The table below lists the band gaps of 7 crystals that contain indium, calculated with PBE+D3 in GPAW. Before these calculations, the structures had been relaxed with another method, PBE. The column with the mean atomic mass was not calculated in the simulations but taken from the formula of each crystal.

```
crystal           band gap (eV)  mean atomic mass (u)
Al2GaInN4 (P3m1)           1.16                    37
AlIn3O6 (Cm)               0.96                    47
Ga3InP4 (Pm)               0.94                    56
Ga3InN4 (Pm)               0.87                    48
GaInAsP (P3m1)             0.15                    73
GaIn5Sb2As4 (Pm)           0.00                    99
Ga3InAs4 (Pm)              0.00                    78
```

Crystals with a larger band gap tend to have a lower mean atomic mass. One exception is Ga3InP4, whose band gap of 0.94 eV is larger than the 0.87 eV of Ga3InN4, whilst its mean atomic mass, 56 u, is higher than 48 u. Moving one element down its group does not shift the band gap in a single direction, as the series Ga3InN4 0.87 eV, Ga3InP4 0.94 eV, Ga3InAs4 0.00 eV shows.

Keep in mind that these results do not show whether every crystal here can actually be made, and some are known only from calculations.